For 7 crystals that contain titanium, the effective hole masses were calculated with SCAN, using GPAW. The values are collected below. Before these calculations, the structures had been relaxed with PBEsol. The mean atomic mass is not a calculated result. It follows directly from the formula.

```
crystal,hole mass (mₑ),mean atomic mass (u)
ZrTiGe2O6 (P4mm),0.7,38.03
TiSiO4 (Cmmm),1.8,23.32
Ti2GeSnO8 (P-1),1.8,34.59
Zr3Ti2O10 (C2/m),1.0,35.29
TiSiC2 (R3m),1.4,24.99
HfTiPb2O6 (P4mm),0.5,73.68
MgTi2GeO6 (R3),4.0,28.87
```

Sorting by mean atomic mass roughly sorts by effective hole mass as well, but in the opposite direction. Ti2GeSnO8 and TiSiC2 go the other way. Although the mean atomic mass of Ti2GeSnO8 is higher (34.59 u versus 24.99 u), its effective hole mass of 1.8 mₑ is larger than the 1.4 mₑ found for TiSiC2. No crystal here has an effective hole mass above that of MgTi2GeO6, which is 4.0 mₑ, and none has one below that of HfTiPb2O6, which is 0.5 mₑ.